## Crystals of space group R3m that contain phosphorus: densities

The table below lists the densities of 10 crystals of space group R3m that contain phosphorus, calculated with GFN1-xTB in tblite. Note that the mean atomic mass column comes from the chemical formula, not from the calculations.

```
crystal      density (g/cm³)  mean atomic mass (u)
Ga7As6P                  4.8                    69
Al3In2As3P2              4.2                    60
Ga3In4AsP6               4.5                    66
Al7Sb2As2P3              3.6                    48
Al3Ga4P7                 3.1                    41
AlGa2InP4                3.7                    51
Al4As2PN                 3.3                    38
Al3GaIn3P7               3.6                    51
Al4SbP3                  3.0                    40
AlGaIn2AsP3              4.3                    62
```

The density ranges from 3.0 g/cm³ for Al4SbP3 to 4.8 g/cm³ for Ga7As6P. As a rule, though not without exceptions, a higher density goes together with a higher mean atomic mass in this table. One departure from the trend: Al4As2PN has a higher density than Al3Ga4P7 (3.3 g/cm³ versus 3.1 g/cm³), while its mean atomic mass is lower (38 u versus 41 u). The comparison is explained by the volumes per atom. Those of Al3Ga4P7 and Al4As2PN are 21.996 Å³ and 19.278 Å³, respectively, so the greater room taken by the atoms of Al3Ga4P7 gives it the lower density even though they are heavier, density being mass per atom over volume per atom. Of the crystals listed, 6 contain arsenic. Their mean density is 4.1 g/cm³, while the others have a mean of 3.4 g/cm³. Whether each of these crystals can be synthesised is not something these calculations reveal, and some of them exist only on paper.